Listed here are 6 sheets that contain selenium with their effective electron mass, band gap and ionisation energy, each obtained from an LDA calculation in CP2K. The crystal structures used here had been relaxed beforehand with PBE+D3(BJ).

```
crystal	form	electron mass (mₑ)	band gap (eV)	ionisation energy (eV)
MoSe2	2 layers	0.661	1.1	5.13
As2Se3	3 layers	0.541	0.9	5.03
ZnCd3Se4	2 layers	0.220	1.3	5.96
In3TeSeS	2 layers	0.152	0.8	5.60
GaSe	single layer	0.146	1.9	5.92
BiSbTe2Se	3 layers	0.079	0.3	5.06
```

In general, the ionisation energy is higher where the band gap is larger, with some exceptions. Against this trend, MoSe2 has a larger band gap than In3TeSeS (1.1 eV and 0.8 eV), but its ionisation energy of 5.13 eV is lower than the 5.60 eV of In3TeSeS. Ranked by ionisation energy, ZnCd3Se4 stands at the top with 5.96 eV and As2Se3 at the bottom with 5.03 eV.